**Overview of the calculated volume per atom and density of crystals of the CsCl type**

Listed below are the volume per atom and density of 6 crystals of the CsCl type, as calculated with PBE+D3(BJ) in Quantum ESPRESSO 7.5. It should be kept in mind that the mean atomic mass follows from the formula and is not a calculated result.

| crystal | volume per atom (Å³) | density (g/cm³) | mean atomic mass (u) |
|---|---|---|---|
| LiIn | 18.3 | 5.527 | 61 |
| LiHg | 17.1 | 10.098 | 104 |
| BiI | 31.5 | 8.849 | 168 |
| CsBr | 39.8 | 4.441 | 106 |
| LiAg | 14.6 | 6.521 | 57 |
| AlGa | 17.0 | 4.717 | 48 |

The volume per atom is largest for CsBr (39.8 Å³) and smallest for LiAg (14.6 Å³). A broad positive relation between volume per atom and mean atomic mass is seen: the crystals with a larger volume per atom mostly show a higher mean atomic mass. One deviation is seen for LiIn compared with LiHg: the volume per atom is larger for LiIn (18.3 Å³) than for LiHg (17.1 Å³), whereas the mean atomic mass of LiIn (61 u) is lower than that of LiHg (104 u).